**Change in volume per atom and maximum gap near the Fermi level across tin-doped crystals**

Below you'll find change in volume per atom and maximum gap near the Fermi level for 11 tin-doped crystals. These are calculated values (PBE, run in VASP).

| crystal | crystal structure | defect | change in volume (%) | max. gap near the Fermi level (eV) |
|---|---|---|---|---|
| InP | I-4m2 | Sn-doped, −0.5% biaxial strain in the (001) plane, cell of 32 atoms | 0.85 | 0.3 |
| In2O3 | R-3c | Sn-doped, cell of 30 atoms | 0.87 | 0.6 |
| K2NaInP2 | C2/c | Sn-doped, cell of 24 atoms | 1.24 | 0.9 |
| ScGaO3 | R-3 | Sn-doped, cell of 40 atoms | 1.46 | 2.5 |
| GaBP2 | R3m | Sn-doped, +1.6% biaxial strain in the (0001) plane, cell of 28 atoms | 1.53 | 0.7 |
| GeC7 | P-43m | Sn-doped, cell of 64 atoms | 1.56 | 2.2 |
| Sc2GaN3 | P-3m1 | Sn-doped, cell of 24 atoms | 2.02 | 0.9 |
| ZrSi2Ge3N8 | Imm2 | Sn-doped, cell of 28 atoms | 2.61 | 1.5 |
| AlH3 | R-3c | Sn-doped, −1.6% biaxial strain in the (0001) plane, cell of 64 atoms | 2.79 | 1.5 |
| Al5InN6 | P31m | Sn-doped, cell of 36 atoms | 3.09 | 2.4 |
| Al5GaN6 | Cm | Sn-doped, cell of 24 atoms | 4.67 | 2.5 |

The 3 crystals that contain phosphorus have a mean maximum gap near the Fermi level of 0.6 eV. The rest come to 1.8 eV. Broadly, the crystals with a larger maximum gap near the Fermi level are the ones with a larger change in volume per atom, though there are exceptions. It doesn't hold for Sn-doped ScGaO3 and Sn-doped ZrSi2Ge3N8. With 2.5 eV against 1.5 eV, Sn-doped ScGaO3 has the larger maximum gap near the Fermi level of the two, yet its change in volume per atom (1.46 %) is smaller than that of Sn-doped ZrSi2Ge3N8 (2.61 %).